# Computed elastic constant C12 and mean nearest-neighbour distance across crystals that contain zirconium

For 8 crystals that contain zirconium, the elastic constant C12 and mean nearest-neighbour distance were calculated with PET-OMat-S, using UPET, and the results are collected in the table.

| crystal | C12 (GPa) | mean nearest-neighbour distance (Å) |
|---|---|---|
| ZrHfNbN3 (I4mm) | 242.8 | 2.21 |
| ZrAlC2 (R-3m) | 105.4 | 2.24 |
| ZrHfAlPt (F-43m) | 109.5 | 2.88 |
| Zr2TiTaN4 (P4/mmm) | 135.2 | 2.24 |
| ZrMo2 (cubic Laves) | 149.5 | 2.85 |
| ZrVMnOs (F-43m) | 127.9 | 2.69 |
| ZrCo6SiGe5 (P6mm) | 94.1 | 2.44 |
| ZrSi2SnC2 (P3m1) | 89.5 | 2.05 |

For this set of crystals, knowing the elastic constant C12 says little about the mean nearest-neighbour distance.